This table gives the defect formation energy and gap between filled and empty levels of 13 point defects in crystals that contain lanthanum. The values are results of calculations with PBE in Quantum ESPRESSO 7.5.

```
crystal     crystal structure                                      defect  defect formation energy (eV)  gap between filled and empty levels (eV)
La2CrAlO6                 R-3                Cr vacancy, cell of 39 atoms                          4.98                                       0.0
LaPd3Se4                Pm-3n         Pd-on-Se antisite, cell of 32 atoms                          2.01                                       0.0
La3Al2GaO9              P-3m1  La vacancy (site 1 of 2), cell of 44 atoms                         11.41                                       0.0
KLaTe2                   R-3m          La-on-K antisite, cell of 28 atoms                          0.34                                       0.0
LaGa2BiO6                  R3  Ga vacancy (site 2 of 2), cell of 29 atoms                          6.53                                       0.0
LaYAlGaO6                  R3                Ga vacancy, cell of 39 atoms                          8.52                                       0.0
LaTaO4                 P2_1/c           Cu interstitial, cell of 25 atoms                          3.57                                       0.0
La2AlFeO6                 R-3                Al vacancy, cell of 39 atoms                          6.17                                       0.4
LaBeSbO                P4/nmm           Be interstitial, cell of 33 atoms                          1.92                                       0.5
La3NbO7                  Cmcm  O vacancy (next to 2 Nb), cell of 43 atoms                          5.85                                       0.5
La2ScAlO6                 R-3                 O vacancy, cell of 29 atoms                          6.10                                       1.0
LaAlO3                 I4/mcm   O vacancy (site 2 of 2), cell of 39 atoms                          6.14                                       1.2
LaAgO2               P6_3/mmc                 O vacancy, cell of 31 atoms                          4.14                                       1.7
```

The defect formation energy spans a range from 0.34 eV for the La-on-K antisite in KLaTe2 to 11.41 eV for the La vacancy in La3Al2GaO9. Here the defect formation energy does not follow the gap between filled and empty levels in any clear way. We may divide the table into two groups. The 3 crystals that contain gallium have a mean defect formation energy of 8.82 eV. The others have one of 4.12 eV.

The defects are neutral. Their energies refer to atoms exchanged with the pure elements.